Band gap and formation energy for crystals that contain iodine

Below are 13 crystals that contain iodine with their band gap and formation energy. All values are calculated: PBEsol, run in ABINIT 10.8.3.

| crystal | band gap (eV) | formation energy (eV/atom) |
|---|---|---|
| NiI (rock salt) | 0.00 | 0.07 |
| Ag4IBr3 (Pm-3m) | 0.35 | -0.36 |
| Ta2Se8I (I422) | 0.00 | -0.57 |
| TaNbSe8I (I422) | 0.00 | -0.59 |
| K2CuBiI6 (Fm-3m) | 0.18 | -0.91 |
| RbIBr2 (P4/mmm) | 1.17 | -0.95 |
| RbPbI2Br (Pmmm) | 2.03 | -1.18 |
| Cs2Ge2I3Cl3 (P-4m2) | 0.34 | -1.18 |
| KPbIBrCl (Pmmm) | 1.21 | -1.26 |
| RbPbIBrCl (Pmmm) | 1.24 | -1.31 |
| RbLiIBr (R3m) | 3.46 | -1.58 |
| RbKIBr (P4/mmm) | 4.00 | -1.74 |
| Cs3Rb3I2BrCl3 (Cmm2) | 3.79 | -1.84 |

The formation energy is highest for NiI, with 0.07 eV/atom, and lowest for Cs3Rb3I2BrCl3, with -1.84 eV/atom. Where the formation energy is higher, the band gap is mostly smaller. One exception: Ag4IBr3 has a higher formation energy than TaNbSe8I, -0.36 eV/atom against -0.59 eV/atom, but its band gap is larger, 0.35 eV against 0.00 eV. With PBEsol, calculated band gaps usually come out smaller than measured.